The table below lists the band gap, elastic constant C12, shear modulus and effective electron mass of 10 crystals of two elements. All values were calculated with PBE+D3(BJ) in GPAW.

```
crystal    structure  band gap (eV)  C12 (GPa)  shear modulus (GPa)  electron mass (mₑ)
CdTe        wurtzite            0.8      34.23                12.53                0.07
GaSe          P6_3mc            0.8      25.19                19.15                0.11
GaN      zinc blende            1.6     154.65                97.64                0.14
Bi2S3           R-3m            0.5      26.82                24.09                0.20
SnSe2      CdI2 type            0.3      28.51                20.06                0.26
CdBr2           R-3m            2.8      18.10                 9.37                0.27
LiBr       rock salt            5.2      18.28                21.18                0.35
WSe2        P6_3/mmc            0.9      37.26                45.52                0.44
MoS2        P6_3/mmc            0.8      55.07                45.65                0.58
VCl2       CdI2 type            1.2      23.08                15.39                1.20
```

The highest elastic constant C12 in the table belongs to GaN, with 154.65 GPa. The lowest elastic constant C12 is that of CdBr2, with 18.10 GPa. As a rule, though with some deviations, the crystals whose shear modulus is higher are also those whose elastic constant C12 is higher. One deviation concerns LiBr and CdTe. The shear modulus is higher for LiBr, at 21.18 GPa against 12.53 GPa, but the elastic constant C12 of LiBr, 18.28 GPa, is lower than that of CdTe, 34.23 GPa.